The table lists 7 sheets that contain vanadium with their density of states near the Fermi level and net spin moment per atom. All values were calculated with LDA in Quantum ESPRESSO. Before these calculations, each crystal structure had been relaxed with PBE+D3(BJ).

| crystal | form | DOS within 0.2 eV of the Fermi level (states/eV per atom) | net moment per atom (μB) |
|---|---|---|---|
| TaVTe4 | 2 layers | 0.708 | 0.1 |
| VSe2 | 2 layers | 0.772 | 0.0 |
| VS2 | single layer | 0.788 | 0.0 |
| VTeSe | 2 layers | 0.805 | 0.2 |
| V2CO2 | 3 layers | 0.825 | 0.1 |
| VClO | 2 layers | 0.896 | 0.7 |
| VAsBr | single layer | 1.115 | 0.3 |

Compare the density of states near the Fermi level with the net spin moment per atom. In most cases the crystal whose density of states near the Fermi level is higher also has the larger net spin moment per atom. VS2 and TaVTe4 break the pattern. With 0.788 states/eV per atom against 0.708 states/eV per atom, VS2 has the higher density of states near the Fermi level. Its net spin moment per atom of 0.0 μB is smaller than the 0.1 μB of TaVTe4. The density of states near the Fermi level ranges from 0.708 states/eV per atom for TaVTe4 to 1.115 states/eV per atom for VAsBr.